Table of density, mean nearest-neighbour distance and band gap for crystals that contain sulfur

For 10 crystals that contain sulfur, the table gives the density, mean nearest-neighbour distance and band gap as calculated with LDA in SIESTA. One column is not a calculated result: the mean atomic mass, which is fixed by the formula.

```
crystal             density (g/cm³)  mean nearest-neighbour distance (Å)  band gap (eV)  mean atomic mass (u)
PbS (NiAs type)                 7.8                                2.953           0.00                 119.6
Nb3Au2TeS6 (P-62m)              7.5                                2.434           0.00                  82.7
Ta3SnS8 (Imm2)                  6.8                                2.460           0.00                  76.5
NaBiS2 (R-3m)                   5.4                                2.834           1.40                  74.0
InS (R3m)                       4.9                                2.518           0.65                  73.4
Zn3TeS2 (P3m1)                  5.1                                2.335           0.35                  64.6
GaInS2 (P3m1)                   4.5                                2.427           0.98                  62.2
CdZnS2 (Ima2)                   4.7                                2.360           1.52                  60.5
Li2BiSbS4 (Pmma)                4.8                                2.660           0.00                  59.1
Na3LiZn2S4 (Imm2)               3.0                                2.441           1.58                  33.5
```

For the 3 crystals that contain zinc, the band gap averages 1.15 eV. The other crystals average 0.43 eV. A higher density mostly goes with a smaller band gap in this table. NaBiS2 goes against this tendency. Its density is higher than that of Li2BiSbS4 (5.4 g/cm³ against 4.8 g/cm³), yet its band gap, 1.40 eV, is larger than the 0.00 eV of Li2BiSbS4.